Ran 10 crystals that contain antimony in CP2K 2026.2 with LDA. The table lists the resulting formation energy, density and volume per atom.

| crystal | structure | formation energy (eV/atom) | density (g/cm³) | volume per atom (Å³) |
|---|---|---|---|---|
| Ga3Sb2N5 | R3m | -0.14 | 6.479 | 13.396 |
| KSbF6 | Fm-3m | -2.51 | 2.598 | 21.960 |
| AlGa2SbP2 | I-4m2 | -0.35 | 4.351 | 22.272 |
| AlGaSbP | R3m | -0.24 | 4.335 | 23.886 |
| Ga3In2SbAs4 | R3m | -0.19 | 5.599 | 25.513 |
| GeSb2Te2Se2 | Imm2 | -0.05 | 6.077 | 28.469 |
| Zn2SbI | P3m1 | -0.23 | 5.321 | 29.602 |
| Ge2BiSbTe5 | R3m | -0.10 | 6.905 | 29.767 |
| Ge2BiSbTe5 | Cm | -0.05 | 6.750 | 30.452 |
| BiSb3Te5Se | Cm | -0.09 | 7.005 | 30.607 |

For volume per atom, BiSb3Te5Se is at the top with 30.607 Å³ and Ga3Sb2N5 at the bottom with 13.396 Å³. Trend: higher density, larger volume per atom. It holds for most rows, not all. Ga3Sb2N5 is an exception with respect to AlGaSbP. Its density is higher (6.479 g/cm³ against 4.335 g/cm³), but its volume per atom is smaller (13.396 Å³ against 23.886 Å³). Rule used here: density equals mean atomic mass over volume per atom. Mass in u, volume in Å³, times 1.6605 gives g/cm³. Split the table. The 4 crystals that contain gallium have a mean volume per atom of 21.267 Å³. The remaining ones have 28.476 Å³.